# Point defects in crystals that contain germanium: change in volume per atom and distance to the site's neighbours

Below are 10 point defects in crystals that contain germanium. The change in volume per atom and distance to the site's neighbours in the table come from GFN1-xTB calculations run in tblite 0.8.0.

| crystal | crystal structure | defect | change in volume (%) | mean distance to neighbours (Å) |
|---|---|---|---|---|
| Si2Ge5Sn | P3m1 | Tl-doped, cell of 32 atoms | 0.56 | 2.73 |
| Ge | P6_3/mmc | 3.12% In | 0.29 | 2.68 |
| Si5Ge2Sn | P3m1 | Sb-doped, cell of 32 atoms | 0.45 | 2.65 |
| Si3Ge | Amm2 | Sb-doped, +0.75% biaxial strain in the (11-20) plane, cell of 32 atoms | 0.86 | 2.62 |
| Ge3Sn | P3m1 | 16.7% P | -1.99 | 2.55 |
| Si5Ge4Sn | Imm2 | 10% Ga | 1.63 | 2.53 |
| SiGe4 | R-3m | Al-doped, cell of 30 atoms | 0.40 | 2.50 |
| Si2Ge3Sn | Cm | 8.33% Al | 0.22 | 2.49 |
| Si14GeSn | P-42m | As-doped, cell of 32 atoms | -0.44 | 2.46 |
| Si4Ge2SnC3 | Cm | 16.7% B | 1.21 | 1.99 |

The extremes of the change in volume per atom are Si5Ge4Sn with 10% Ga at 1.63 % and Ge3Sn with 16.7% P at -1.99 %. In this table the distance to the site's neighbours and the change in volume per atom show no clear relation. Compare Ge3Sn with 16.7% P and Si5Ge4Sn with 10% Ga: almost equal in distance to the site's neighbours (2.55 Å vs. 2.53 Å), yet the change in volume per atom differs clearly (-1.99 % vs. 1.63 %).